The table lists maximum gap near the Fermi level and defect formation energy for 9 hydrogen interstitials, calculated with PBEsol in GPAW 26.7.0.

<table>
<tr><th>crystal</th><th>crystal structure</th><th>defect</th><th>max. gap near the Fermi level (eV)</th><th>defect formation energy (eV)</th></tr>
<tr><td>C</td><td>I4_1/amd</td><td>H interstitial, −1% biaxial strain in the (001) plane, cell of 33 atoms</td><td>1.6</td><td>5.376</td></tr>
<tr><td>Al2O3</td><td>R-3</td><td>H interstitial, cell of 71 atoms</td><td>5.7</td><td>4.070</td></tr>
<tr><td>AlN</td><td>wurtzite</td><td>H interstitial, cell of 49 atoms</td><td>2.2</td><td>2.669</td></tr>
<tr><td>SiC</td><td>zinc blende</td><td>H interstitial, cell of 55 atoms</td><td>1.2</td><td>2.290</td></tr>
<tr><td>Al5InSb6</td><td>C222</td><td>H interstitial, cell of 25 atoms</td><td>0.9</td><td>1.238</td></tr>
<tr><td>In2SiGeO7</td><td>Cm</td><td>H interstitial, cell of 34 atoms</td><td>2.4</td><td>0.600</td></tr>
<tr><td>Zr2NiPdSn2</td><td>R3m</td><td>H interstitial, cell of 25 atoms</td><td>0.3</td><td>0.483</td></tr>
<tr><td>MgZn2CdO4</td><td>Pm</td><td>H interstitial, cell of 33 atoms</td><td>0.7</td><td>0.348</td></tr>
<tr><td>SnSeS</td><td>I4_1md</td><td>H interstitial, cell of 25 atoms</td><td>0.4</td><td>0.233</td></tr>
</table>

The table shows a tendency for defect formation energy to follow maximum gap near the Fermi level. Crystals with a larger maximum gap near the Fermi level mostly have a higher defect formation energy. The tendency does not hold for the H interstitial in In2SiGeO7 and the H interstitial in C. Despite a larger maximum gap near the Fermi level (2.4 eV against 1.6 eV), the H interstitial in In2SiGeO7 has a lower defect formation energy, 0.600 eV against 5.376 eV. Maximum gap near the Fermi level ranges from 0.3 eV for the H interstitial in Zr2NiPdSn2 to 5.7 eV for the H interstitial in Al2O3. Defects here carry no charge. Energies are given for atoms exchanged with the pure elements.